**Calculated band gaps of crystals that contain potassium**

The table lists band gaps for 16 crystals that contain potassium, calculated with PBEsol in Elk. Before the property calculations, each structure was relaxed with PBE. Unlike the other columns, the mean atomic mass is fixed by the formula alone.

```
crystal,structure,mean atomic mass (u),band gap (eV)
KNi2Hg9,P6/mmm,163.5,0.0
KAgPdBr4,Pmmm,81.9,0.7
KLiPdBr4,Pmmm,67.4,0.9
KBiO2,R-3m,70.0,0.9
K4Ag2AsP,Amm2,59.8,1.1
K2Sn2O3,R-3m,51.9,1.2
KMgSb,P4/nmm,61.7,1.2
CsKPdBr4,Pmmm,85.4,1.2
KNbO3,P4mm,36.0,1.5
KYS2,R-3m,48.0,2.2
KNbO3,R3m,36.0,2.4
K3BrCl2,P-6m2,44.7,4.2
RbKCl2,P4/mmm,48.9,4.6
KCl,CsCl type,37.3,4.7
KCl,rock salt,37.3,4.9
KF,rock salt,29.0,5.8
```

Crystals with a larger band gap tend to have a lower mean atomic mass. Not every pair fits. Although the band gap of RbKCl2 is larger than that of KNbO3 (P4mm) (4.6 eV, 1.5 eV), its mean atomic mass, 48.9 u, is higher than the 36.0 u of KNbO3 (P4mm). CsKPdBr4 is another exception: its band gap is larger than that of KLiPdBr4 (1.2 eV against 0.9 eV), yet its mean atomic mass, 85.4 u, is higher than the 67.4 u of KLiPdBr4. Of all entries, KF reaches the largest band gap, 5.8 eV, while KNi2Hg9 has the smallest band gap, 0.0 eV.

Expect PBEsol band gaps to be smaller than measured band gaps, as is usual for this method.